Crystals that contain bismuth: band gaps

For 12 crystals that contain bismuth, the table gives the band gaps as calculated with LDA (VWN) in FLEUR MaX-R8.1. A relaxation with r2SCAN+D3(BJ) provides the crystal structures for these calculations. Unlike the other values, the mean atomic mass follows directly from the formula.

| crystal | structure | mean atomic mass (u) | band gap (eV) |
|---|---|---|---|
| LiBiSCl2 | Cmcm | 63.8 | 2.200 |
| Cd3Bi2S2Cl8 | C2/m | 73.5 | 2.587 |
| CuBiSCl2 | Cmcm | 75.1 | 0.576 |
| TaBiP2Cl2 | P-6m2 | 87.1 | 0.000 |
| BiSCl | Pnma | 92.2 | 1.699 |
| Bi2SeSCl2 | Pmc2_1 | 100.0 | 1.672 |
| BiBrO | P4/nmm | 101.6 | 2.061 |
| Bi2S3 | R-3m | 102.8 | 0.600 |
| BiSbTeSe2 | Cm | 123.3 | 0.383 |
| Bi2Te2S | R-3m | 141.0 | 0.245 |
| BiSbTe3 | R3m | 142.7 | 0.206 |
| Bi8TeSe3 | P3m1 | 169.7 | 0.000 |

The table shows a tendency for band gap to fall where mean atomic mass rises. Compare BiBrO with CuBiSCl2: BiBrO has the higher mean atomic mass, 101.6 u against 75.1 u, while its band gap of 2.061 eV is larger than the 0.576 eV of CuBiSCl2. BiBrO and Bi2S3 show that a similar mean atomic mass (101.6 u and 102.8 u) can go with clearly different band gaps (2.061 eV and 0.600 eV).